The volume per atom, density and band gap of crystals that contain scandium

Here are the volume per atom, density and band gap I calculated for 17 crystals that contain scandium, using r2SCAN as implemented in the unnamed plane-wave code. I included the mean atomic mass, though it comes from the formula alone and not from the calculations.

| crystal | volume per atom (Å³) | density (g/cm³) | mean atomic mass (u) | band gap (eV) |
|---|---|---|---|---|
| YScPt2Bi2 (P-4m2) | 23.95 | 10.89 | 157.0 | 0.00 |
| ScTa (P-3m1) | 20.62 | 9.10 | 113.0 | 0.00 |
| ScZrGa2Ge2 (Amm2) | 17.88 | 6.51 | 70.1 | 0.00 |
| ScBiO3 (Pnma) | 13.08 | 7.67 | 60.4 | 3.38 |
| Sr2ScBiO6 (R-3) | 13.84 | 6.30 | 52.5 | 2.71 |
| ScGaIn2O6 (P-6m2) | 12.16 | 6.01 | 44.0 | 2.51 |
| YScGa6N8 (C2/m) | 10.51 | 6.56 | 41.5 | 0.25 |
| Sc4Al3Cu (Im-3m) | 18.87 | 3.57 | 40.5 | 0.00 |
| ScAl2BiO6 (R32) | 10.14 | 6.61 | 40.4 | 2.96 |
| Sc2Al3Ga (R-3m) | 17.69 | 3.76 | 40.1 | 0.00 |
| Sc3InN4 (Cmmm) | 11.70 | 5.42 | 38.2 | 1.16 |
| YSc2GaN4 (R3m) | 11.66 | 5.42 | 38.1 | 0.89 |
| Sc6AlGa3N10 (Amm2) | 10.60 | 5.06 | 32.3 | 0.80 |
| CaMg4Sc (F-43m) | 25.58 | 1.97 | 30.4 | 0.00 |
| ScN (P4_2/mnm) | 14.81 | 3.31 | 29.5 | 2.45 |
| Sc2O3 (P-3m1) | 10.99 | 4.17 | 27.6 | 3.94 |
| ScAlO3 (R-3c) | 9.42 | 4.23 | 24.0 | 4.51 |

Of all the crystals in the table, YScPt2Bi2 has the highest density, at 10.89 g/cm³, while CaMg4Sc has the lowest, at 1.97 g/cm³. The mean atomic mass and the density broadly go together here, so that a higher mean atomic mass usually comes with a higher density.

An example that does not follow the pattern is Sc4Al3Cu, whose mean atomic mass of 40.5 u exceeds the 38.1 u of YSc2GaN4, while the density of Sc4Al3Cu (3.57 g/cm³) is lower than that of YSc2GaN4 (5.42 g/cm³). The lower density of Sc4Al3Cu compared with YSc2GaN4, despite its heavier atoms, comes down to volume. Each atom takes up 18.87 Å³, against 11.66 Å³ for YSc2GaN4, and since density is mean atomic mass over volume per atom, that is the whole explanation. The 4 crystals that contain bismuth have a mean density of 7.87 g/cm³, while the others average 5.01 g/cm³.